# Notes on maximum gap near the Fermi level and maximum atomic spin moment in point defects in crystals that contain oxygen

Calculated maximum gap near the Fermi level and maximum atomic spin moment for 8 point defects in crystals that contain oxygen (PBE+D3, SIESTA 5.4.2). Geometries: taken from a prior relaxation with PBEsol.

<table>
<tr><th>crystal</th><th>crystal structure</th><th>defect</th><th>max. gap near the Fermi level (eV)</th><th>max. spin moment of an atom (μB)</th></tr>
<tr><td>AlGaO3</td><td>R-3</td><td>Pb-doped, cell of 40 atoms</td><td>1.975</td><td>0.24</td></tr>
<tr><td>SiGeO4</td><td>C222_1</td><td>Ga-doped, cell of 24 atoms</td><td>4.222</td><td>0.18</td></tr>
<tr><td>MgZnSiO4</td><td>Imma</td><td>Zn vacancy, cell of 27 atoms</td><td>3.569</td><td>0.24</td></tr>
<tr><td>Li3Al2GaO6</td><td>C2/m</td><td>Li-on-Al antisite, cell of 36 atoms</td><td>4.967</td><td>0.25</td></tr>
<tr><td>GeSn3O8</td><td>Immm</td><td>Sn vacancy (site 1 of 2), cell of 23 atoms</td><td>0.881</td><td>0.62</td></tr>
<tr><td>GeO2</td><td>P3_121</td><td>N-doped, cell of 27 atoms</td><td>1.571</td><td>0.78</td></tr>
<tr><td>MgCdSn2O6</td><td>R3</td><td>Cd vacancy, cell of 39 atoms</td><td>1.870</td><td>0.31</td></tr>
<tr><td>ZnCdO2</td><td>R3m</td><td>Cd vacancy, cell of 27 atoms</td><td>0.317</td><td>0.33</td></tr>
</table>

The Li-on-Al antisite in Li3Al2GaO6 has the largest maximum gap near the Fermi level, at 4.967 eV. The Cd vacancy in ZnCdO2 has the smallest, at 0.317 eV. Most crystals with a larger maximum gap near the Fermi level have a smaller maximum atomic spin moment, but the trend is not strict. The trend fails for N-doped GeO2 and the Cd vacancy in ZnCdO2. Although the maximum gap near the Fermi level of N-doped GeO2 is larger (1.571 eV, against 0.317 eV), its maximum atomic spin moment is larger, at 0.78 μB against 0.33 μB.